### Table of maximum zone-centre phonon frequency without LO shift, formation energy, minimum optical phonon frequency and Young's modulus for crystals of space group Cc

Using MACE with MACE-MPA-0, we calculated the maximum zone-centre phonon frequency without LO shift, formation energy, minimum optical phonon frequency and Young's modulus of 12 crystals of space group Cc. The table summarises these values.

| crystal | max. phonon at Γ, no LO shift (cm⁻¹) | formation energy (eV/atom) | min. optical phonon at Γ (cm⁻¹) | Young's modulus (GPa) |
|---|---|---|---|---|
| ScAlO3 | 756 | -3.3453 | 142 | 113 |
| Mg2HfSiO6 | 935 | -3.0644 | 111 | 128 |
| AlInO3 | 757 | -2.3585 | 97 | 100 |
| ZrSiN2O | 833 | -1.7749 | 109 | 105 |
| Ca2MgS3 | 292 | -1.7226 | 58 | 29 |
| AsPO5 | 1243 | -1.6389 | 64 | 43 |
| BiPO5 | 1144 | -1.6161 | 49 | 61 |
| Na4PbO3 | 504 | -1.3772 | 54 | 32 |
| HfGeN2O | 685 | -1.3104 | 77 | 59 |
| SiSnN2O | 903 | -0.9954 | 99 | 109 |
| PdPtSi2 | 350 | -0.6271 | 45 | 170 |
| GeSe4C | 477 | 0.2711 | 41 | 17 |

There is a general tendency for the minimum optical phonon frequency to be lower in crystals whose formation energy is higher. An exception appears with SiSnN2O and Ca2MgS3. The minimum optical phonon frequency of SiSnN2O is higher (99 cm⁻¹, against 58 cm⁻¹ for Ca2MgS3), even though SiSnN2O has the higher formation energy (-0.9954 eV/atom, against -1.7226 eV/atom).